### Shear modulus and band gap of crystals of space group I-42d that contain sulfur

The table below lists the shear modulus and band gap of 6 crystals of space group I-42d that contain sulfur, as calculated with r2SCAN in GPAW 26.7.0. The mean atomic mass is included for reference. It is obtained from the formula, not from the calculations.

```
crystal  mean atomic mass (u)  shear modulus (GPa)  band gap (eV)
TlAgS2                   94.1                12.54            0.0
InAgS2                   71.7                14.06            0.8
Ga2GeS                   61.0                38.11            1.2
SnS2                     60.9                 8.39            2.4
GeS2                     45.6                16.19            2.9
NaGaS2                   39.2                12.30            3.2
```

The band gap and the shear modulus do not appear to be related in any clear way here. The shear modulus ranges from 8.39 GPa for SnS2 to 38.11 GPa for Ga2GeS.